**Data set: density, mean nearest-neighbour distance and formation energy of crystals of two elements**

The table below collects the density, mean nearest-neighbour distance and formation energy for 11 crystals of two elements. Every value comes from a PET-OMAD-S calculation carried out in UPET 0.3.1.

```
crystal	density (g/cm³)	mean nearest-neighbour distance (Å)	formation energy (eV/atom)
Zn2Au (antifluorite)	10.12	2.5946	-0.10
AlCu (P3m1)	5.58	2.5335	-0.04
Ti2Si (Fd-3m)	4.09	2.4624	-0.10
PdPt (C2/m)	17.01	2.7301	-0.04
AlCu (P4/mmm)	5.79	2.5963	-0.18
Ga2Te3 (Cc)	5.69	2.6018	-0.27
InGe (I-4m2)	7.06	2.8279	0.16
Si5Ge (Imm2)	2.89	2.3569	0.00
Ti5Nb (Cm)	5.47	2.7269	0.04
Si5Ge3 (R3m)	3.56	2.3694	0.01
GeSn (NiAs type)	6.74	2.8714	0.15
```

Of all entries, GeSn has the largest mean nearest-neighbour distance, at 2.8714 Å, while Si5Ge has the smallest mean nearest-neighbour distance, at 2.3569 Å. As a rule, though not without exceptions, the crystals whose mean nearest-neighbour distance is larger are also those whose density is higher. One departure from this trend is Ti5Nb: its mean nearest-neighbour distance of 2.7269 Å is larger than that of Zn2Au (2.5946 Å), yet its density, 5.47 g/cm³, is lower than the 10.12 g/cm³ of Zn2Au. The mean nearest-neighbour distance hardly separates PdPt (2.7301 Å) from Ti5Nb (2.7269 Å), while the density does: 17.01 g/cm³ against 5.47 g/cm³.